Below are the minimum direct gap and volume per atom of 10 crystals that contain titanium. All values were calculated with r2SCAN+SOC, using the unnamed code.

```
crystal	structure	minimum direct gap (eV)	volume per atom (Å³)
TiO2	P4_2/nmc	2.968	9.8
TiO2	Pbca	2.738	10.7
CaTi2PbO6	P4mm	3.216	12.4
TiSnPb2O6	Fm-3m	2.809	12.8
Ti2SnPb3O9	Cm	2.921	13.1
PbTiO3	P4mm	3.144	13.3
TiAl2Ru	F-43m	0.609	14.3
BaTiO3	R-3	4.016	14.4
TiSi2O6	C222	4.757	15.6
TiSF2	P4/mmm	0.342	17.5
```

- Highest value of minimum direct gap: TiSi2O6, 4.757 eV. Lowest value: TiSF2, 0.342 eV.
- For these crystals, the minimum direct gap gives no clear indication of the volume per atom.
- For TiO2 (P4_2/nmc), the minimum direct gap is 2.968 eV and the volume per atom is 9.8 Å³. For Ti2SnPb3O9, these are 2.921 eV and 13.1 Å³. The minimum direct gap is nearly the same, the volume per atom clearly is not.

Calculations of this kind do not show whether all of these crystals can be made. Some of them exist only on paper.